Listed below are the maximum zone-centre phonon frequency without LO shift, shear modulus, Debye temperature and Poisson's ratio of 15 crystals of space group Cm. All values were calculated with PET-OMat-S in UPET.

| crystal | max. phonon at Γ, no LO shift (cm⁻¹) | shear modulus (GPa) | elastic Debye temperature (K) | Poisson's ratio |
|---|---|---|---|---|
| Mg2CdHgTe4 | 247 | 11.98 | 156.1 | 0.35 |
| AlGa5Bi6 | 263 | 19.07 | 173.4 | 0.28 |
| Zn5HgTe5S | 239 | 20.12 | 203.0 | 0.30 |
| Ga3InSb3As | 227 | 26.09 | 236.2 | 0.25 |
| AlInTlAs3 | 321 | 26.33 | 235.9 | 0.27 |
| Si7GeSn4 | 429 | 34.28 | 327.1 | 0.25 |
| Mg3CdO4 | 532 | 37.64 | 439.0 | 0.34 |
| CoNiRu2Si8 | 397 | 55.41 | 444.8 | 0.35 |
| AlGa5As2N4 | 629 | 58.91 | 444.1 | 0.27 |
| NbVAs4 | 287 | 80.66 | 429.3 | 0.20 |
| ScAl2Ga3N6 | 738 | 89.29 | 641.7 | 0.27 |
| Nb2W2As3P5 | 372 | 94.71 | 450.3 | 0.22 |
| Zr2Hf2NbN5 | 524 | 122.30 | 512.8 | 0.29 |
| Hf3Nb3C2N4 | 627 | 145.54 | 540.0 | 0.26 |
| Ta2W3MoC6 | 648 | 213.12 | 586.1 | 0.24 |

The maximum zone-centre phonon frequency without LO shift is highest for ScAl2Ga3N6 (738 cm⁻¹) and lowest for Ga3InSb3As (227 cm⁻¹). A higher Debye temperature mostly goes with a higher maximum zone-centre phonon frequency without LO shift. Ga3InSb3As runs against this tendency: its Debye temperature is higher than that of AlGa5Bi6 (236.2 K vs. 173.4 K), but its maximum zone-centre phonon frequency without LO shift is lower (227 cm⁻¹ vs. 263 cm⁻¹). The 4 crystals that contain nitrogen have a mean maximum zone-centre phonon frequency without LO shift of 630 cm⁻¹, the others one of 360 cm⁻¹. A pair with similar Debye temperature but clearly different maximum zone-centre phonon frequency without LO shift is AlGa5As2N4 (444.1 K, 629 cm⁻¹) and Nb2W2As3P5 (450.3 K, 372 cm⁻¹).